Computed density and Young's modulus of crystals that contain bismuth

The table below lists density and Young's modulus for 18 crystals that contain bismuth, all calculated with PBE+D3(BJ) in the unnamed code.

```
crystal,structure,density (g/cm³),Young's modulus (GPa)
TaBiBr8,P2/m,5.34,20
Bi3Te2O,P-3m1,8.97,42
TaBiSe2S2,P3m1,7.57,45
Bi2Te2O,R-3m,8.56,49
LaBiI2O2,P4mm,6.99,52
ScBiSb2Te6,Pm,6.67,55
Bi3Te2S,P-3m1,8.10,56
Bi2Te2S,R-3m,7.64,57
Bi4Te5Se,R3m,7.90,58
Bi4Se5S,Pm,7.54,58
BiSbTe3,P2_1/m,7.28,59
Bi2S3,R-3m,6.69,59
BiSbTe3,P2/m,7.26,59
PdBi2,I4/mmm,12.07,61
BiSbTe3,R3m,7.28,61
BiSbSe3,C2/m,6.92,61
BiSbSeS2,R3m,6.20,62
BiPTe2Se,R3m,7.05,71
```

There is no obvious pattern connecting density with Young's modulus in the table. The density is highest for PdBi2, at 12.07 g/cm³, and lowest for TaBiBr8, at 5.34 g/cm³. These results say nothing about whether each crystal can be made. A few of them exist only on paper.